Crystals of space group R3c that contain oxygen: lattice parameter c and static permittivity

Each row is one of 8 crystals of space group R3c that contain oxygen. The columns give the lattice parameter c and static permittivity. These were calculated in VASP with LDA.

```
crystal	c (Å)	static relative permittivity
AlInO3	13.207	12.8
ScInO3	14.296	15.6
ScAlO3	13.001	14.5
LuGaO3	13.399	15.0
YScO3	14.115	17.4
LiNbO3	13.689	39.2
LiTaO3	13.689	38.1
AlGaO3	13.090	11.8
```

- Crystals with a larger lattice parameter c mostly have a higher static permittivity.
- One exception is ScInO3. It has a larger lattice parameter c than LiNbO3 (14.296 Å against 13.689 Å), but a lower static permittivity (15.6 against 39.2).
- The lattice parameter c ranges from 13.001 Å for ScAlO3 to 14.296 Å for ScInO3.
- Among the crystals, 3 contain aluminium. On average, their lattice parameter c is 13.099 Å. The remaining crystals average 13.838 Å.